Point defects in crystals that contain aluminium and their gap between filled and empty levels and defect formation energy

The gap between filled and empty levels and defect formation energy shown here for 13 point defects in crystals that contain aluminium were not measured but calculated, with PBEsol as implemented in Quantum ESPRESSO.

| crystal | crystal structure | defect | gap between filled and empty levels (eV) | defect formation energy (eV) |
|---|---|---|---|---|
| AlGa2In2P5 | Cm | P vacancy (next to 2 Ga and 2 In), cell of 29 atoms | 0.0 | 2.755 |
| AlTlF4 | I4/mcm | Tl vacancy, cell of 23 atoms | 0.0 | 2.861 |
| Al2Ga2SbAs2P | Fmm2 | Ga vacancy, cell of 31 atoms | 0.0 | 3.143 |
| Li2AlFeO4 | Pmn2_1 | Li vacancy, cell of 31 atoms | 0.0 | 4.282 |
| Al3AsP2 | C222 | As-on-Al antisite (next to 2 As and 2 P), cell of 24 atoms | 0.0 | 2.385 |
| Al2In2SbAs3 | R3m | Sb vacancy, cell of 31 atoms | 0.0 | 1.371 |
| GaAlP2 | P3m1 | P vacancy (next to 3 Al and 1 Ga), cell of 35 atoms | 0.0 | 3.875 |
| Al3Ga2Sb4P | R3m | Sb vacancy (next to 1 Al and 3 Ga), cell of 29 atoms | 0.0 | 2.756 |
| Ti3Al | P6_3/mmc | H interstitial, cell of 25 atoms | 0.0 | -0.834 |
| Y3AlN4 | P-43m | N vacancy, cell of 31 atoms | 0.0 | 2.971 |
| AlGaIn2P4 | P3m1 | Al-on-P antisite (next to 1 Al and 3 In), cell of 32 atoms | 0.0 | 2.720 |
| AlGa2P3 | I-4m2 | Ga-on-Al antisite, cell of 30 atoms | 1.5 | 0.334 |
| YAlO3 | Imma | O vacancy (5-fold site), cell of 39 atoms | 1.7 | 6.588 |

The defect formation energy was highest for the O vacancy in YAlO3, at 6.588 eV, and lowest for the H interstitial in Ti3Al, at -0.834 eV. Within this set of crystals, the defect formation energy and the gap between filled and empty levels showed no clear connection.

The defects were treated as neutral, and their energies referred to atoms exchanged with the pure elements.